### Net spin moment per atom and formation energy for a set of crystals of space group Pmmm that contain nickel

The table below lists the net spin moment per atom and formation energy of 7 crystals of space group Pmmm that contain nickel, calculated with PBE in VASP.

```
crystal,net moment per atom (μB),formation energy (eV/atom)
Al4CoNi2Ag,0.1,-0.4467
TiFeNiPt,0.5,-0.5524
Ni5Pt,0.6,-0.0214
FeNiPt2,1.1,-0.1926
Fe2NiPt,1.6,-0.1434
MnFeNi2,1.9,-0.0106
MnFe2Ni,2.2,0.0565
```

The highest formation energy in the table belongs to MnFe2Ni, at 0.0565 eV/atom, while the lowest is that of TiFeNiPt, at -0.5524 eV/atom. On the whole, the formation energy is higher where the net spin moment per atom is larger. TiFeNiPt departs from this tendency: its net spin moment per atom is larger than that of Al4CoNi2Ag (0.5 μB against 0.1 μB), yet its formation energy is lower (-0.5524 eV/atom against -0.4467 eV/atom).